## Density of states near the Fermi level and density of crystals of two elements

We calculated the density of states near the Fermi level and density of 10 crystals of two elements with N12, using VASP 6.6.1, and collect the values below. No calculation was needed for the mean atomic mass, which follows from the formula.

```
crystal  structure  mean atomic mass (u)  DOS within 0.2 eV of the Fermi level (states/eV per atom)  density (g/cm³)
Au3Pd       I4/mmm                174.33                                                        0.3             17.4
W2Mo3       I4/mmm                131.11                                                        0.5             14.0
Ta2Mo3      I4/mmm                129.95                                                        0.6             13.3
TaC      rock salt                 96.48                                                        0.3             14.9
Nb2Mo3      I4/mmm                 94.73                                                        0.5              9.7
Ni8W        I4/mmm                 72.60                                                        1.1             11.1
GaAs     NiAs type                 72.32                                                        0.4              6.6
VSe2        rutile                 69.63                                                        0.9              6.0
BeTe     NiAs type                 68.31                                                        0.2              6.1
VO2         rutile                 27.65                                                        0.5              4.8
```

We find no clear link between the density and the density of states near the Fermi level for this set of crystals. VSe2 and BeTe nearly match in density (6.0 g/cm³ and 6.1 g/cm³). In density of states near the Fermi level they are clearly apart, with 0.9 states/eV per atom for VSe2 and 0.2 states/eV per atom for BeTe.